Debye temperature and minimum optical phonon frequency for a set of crystals that contain scandium

This table contains 10 crystals that contain scandium together with their Debye temperature and minimum optical phonon frequency, each calculated with PBEsol as implemented in CP2K.

```
crystal,elastic Debye temperature (K),min. optical phonon at Γ (cm⁻¹)
Sc3AlO6 (R3),726.5,217
ScInN2 (P4/mmm),618.7,151
ScInN2 (R-3m),587.0,130
ScAlP2 (P4/mmm),545.2,71
LaScO3 (P-6m2),377.4,106
ScAlAs2 (P4/mmm),374.6,-47
CaScGeH (P-6m2),343.0,91
ScAuO2 (R-3m),319.0,109
Sc2Pd2Pb (P4/mbm),253.5,42
ScAlSb2 (P4/mmm),243.6,-77
```

Crystals with a higher minimum optical phonon frequency tend to have a higher Debye temperature, although not without exception. An exception is ScAuO2: its minimum optical phonon frequency is higher than that of ScAlP2 (109 cm⁻¹ against 71 cm⁻¹), yet its Debye temperature is lower (319.0 K against 545.2 K). Descending the group in the series ScAlP2 71 cm⁻¹, ScAlAs2 -47 cm⁻¹, ScAlSb2 -77 cm⁻¹ lowers the minimum optical phonon frequency at every step.

Negative frequencies in the table denote imaginary modes. Their presence indicates that the structure is not stable in this form.